For 19 crystals that contain selenium, the minimum direct gaps were calculated with HSE06 using VASP 6.6.1. The values are given below. Structural relaxation was done separately with PBEsol, and the relaxed structures were used as input. No calculation is needed for the mean atomic mass, which is fixed by the formula of each crystal.

| crystal | structure | minimum direct gap (eV) | mean atomic mass (u) |
|---|---|---|---|
| ZnSnTeSe | Pm | 0.257 | 98 |
| Sb2Te2Se | C2/m | 0.281 | 116 |
| CdHgTeSe | Pmm2 | 0.542 | 130 |
| HgCdSe2 | P6_3mc | 0.598 | 118 |
| Ge4SnTe4Se | R3m | 0.686 | 100 |
| BeHg2SeS2 | I-4m2 | 1.060 | 92 |
| OsSe2 | Pnnm | 1.181 | 116 |
| HgSe | P3_221 | 1.296 | 140 |
| HgSe | P3_121 | 1.325 | 140 |
| Sc2Ge2Te3Se2 | Cm | 1.342 | 86 |
| Tl3SbSe3 | R3m | 1.371 | 139 |
| Zn2Cd2Te3Se | C2 | 1.755 | 102 |
| Zn2Cd2TeSe3 | Pm | 1.774 | 90 |
| Ca4Sb2Se | P-6m2 | 1.837 | 69 |
| Cd2SeS | Pmc2_1 | 1.913 | 84 |
| Cd3PbSeS3 | P3m1 | 2.011 | 90 |
| Rb2SeI3Cl3 | R3m | 2.313 | 82 |
| Mg2Zn3SeS4 | R3m | 2.924 | 45 |
| K4TiSe4 | P-43m | 3.249 | 58 |

In terms of minimum direct gap, K4TiSe4 comes out on top with 3.249 eV, and ZnSnTeSe at the bottom with 0.257 eV. A higher mean atomic mass mostly goes together with a smaller minimum direct gap in this table. Exceptions exist, such as HgSe (P3_121) compared with ZnSnTeSe. The mean atomic mass of HgSe (P3_121) (140 u) is higher than that of ZnSnTeSe (98 u), but its minimum direct gap (1.325 eV) is larger than 0.257 eV. The mean minimum direct gap is 0.948 eV for the 7 crystals that contain tellurium and 1.756 eV for all others in the table.